**Computed bulk modulus, Young's modulus and lattice parameter c of crystals of space group F222 that contain germanium**

All 7 crystals of space group F222 that contain germanium in the table were calculated in SevenNet with SevenNet-0, and the bulk modulus, Young's modulus and lattice parameter c given are the resulting values.

| crystal | bulk modulus (GPa) | Young's modulus (GPa) | c (Å) |
|---|---|---|---|
| LuVGe4 | 88.6 | 70 | 9.3667 |
| ScVGe4 | 105.1 | 91 | 9.1461 |
| ZrVGe4 | 118.4 | 109 | 9.1852 |
| TiVGe4 | 127.5 | 128 | 8.8372 |
| TiNbGe4 | 129.5 | 136 | 9.0882 |
| TiMoSi2Ge2 | 159.0 | 124 | 8.6988 |
| TiWSi2Ge2 | 168.2 | 152 | 8.7914 |

The lattice parameter c ranges from 8.6988 Å for TiMoSi2Ge2 up to 9.3667 Å for LuVGe4. A larger lattice parameter c tends to go with a lower bulk modulus, although not in every case.

One exception is ZrVGe4 against ScVGe4: ZrVGe4 has the larger lattice parameter c (9.1852 Å against 9.1461 Å), yet its bulk modulus is higher, at 118.4 GPa compared with 105.1 GPa. Averaged over the 4 entries that contain titanium, the lattice parameter c comes to 8.8539 Å, against 9.2327 Å for the remaining crystals.